## Calculated distance to the site's neighbours and maximum gap near the Fermi level of point defects in crystals that contain boron

Below are the distance to the site's neighbours and maximum gap near the Fermi level of 15 point defects in crystals that contain boron. All values were calculated with r2SCAN, using VASP 6.6.1.

| crystal | crystal structure | defect | mean distance to neighbours (Å) | max. gap near the Fermi level (eV) |
|---|---|---|---|---|
| B6AsP5 | Cm | S-doped, cell of 36 atoms | 2.00 | 1.377 |
| BP | wurtzite | Te-doped, cell of 36 atoms | 2.19 | 1.234 |
| BAs | zinc blende | Hg-doped, cell of 32 atoms | 2.43 | 0.967 |
| B6P5N | Cm | 20% S | 2.02 | 0.823 |
| Al2BP3 | P3m1 | Si-doped, cell of 24 atoms | 2.24 | 1.217 |
| B3Sb2As | P3m1 | 12.5% C | 1.73 | 0.568 |
| MgSnB2O6 | R-3 | 12.5% Si | 1.61 | 3.963 |
| B2PN | P-4m2 | Se-doped, cell of 32 atoms | 2.00 | 0.691 |
| LaB3O6 | C2/c | Y-doped, cell of 40 atoms | 2.54 | 5.548 |
| Mg3BN3 | P6_3/mmc | Se-doped, cell of 56 atoms | 2.43 | 1.290 |
| AlBAs2 | Cm | Hg-doped, cell of 32 atoms | 2.59 | 0.447 |
| B5As2P3 | Imm2 | 16.7% S | 2.03 | 1.065 |
| BN | zinc blende | P-doped, cell of 54 atoms | 1.77 | 4.106 |
| B3SbAs2 | P3m1 | Te-doped, cell of 24 atoms | 2.27 | 0.850 |
| Al2BAs3 | P3m1 | Si-doped, cell of 36 atoms | 2.53 | 0.239 |

No clear connection between the maximum gap near the Fermi level and the distance to the site's neighbours can be seen here. In the table, Y-doped LaB3O6 has the largest maximum gap near the Fermi level, at 5.548 eV, and Si-doped Al2BAs3 has the smallest maximum gap near the Fermi level, at 0.239 eV. For the 7 crystals that contain arsenic, the maximum gap near the Fermi level averages 0.788 eV, compared with 2.359 eV for all others.